Calculated mean nearest-neighbour distance, density of states near the Fermi level and lattice parameter c are given below for 8 crystals with the wurtzite structure. All values were obtained with LDA using GPAW 26.7.0.

\begin{tabular}{lrrr}
\hline
crystal & mean nearest-neighbour distance (Å) & DOS within 0.2 eV of the Fermi level (states/eV per atom) & c (Å) \\
\hline
ZrAs & 2.580 & 1.7 & 7.749 \\
CuO & 1.877 & 1.1 & 5.313 \\
CuS & 2.194 & 0.7 & 6.132 \\
WN & 1.968 & 0.6 & 6.331 \\
PtGe & 2.436 & 0.4 & 8.448 \\
BS & 1.883 & 0.3 & 4.528 \\
TaN & 1.952 & 0.2 & 5.990 \\
GeSn & 2.613 & 0.0 & 7.012 \\
\hline
\end{tabular}

In terms of lattice parameter c, PtGe comes top with 8.448 Å and BS bottom with 4.528 Å. The mean nearest-neighbour distance and the lattice parameter c tend to go up and down together across the table. PtGe and GeSn run against this trend. The lattice parameter c of PtGe is larger (8.448 Å versus 7.012 Å), while its mean nearest-neighbour distance is smaller (2.436 Å versus 2.613 Å).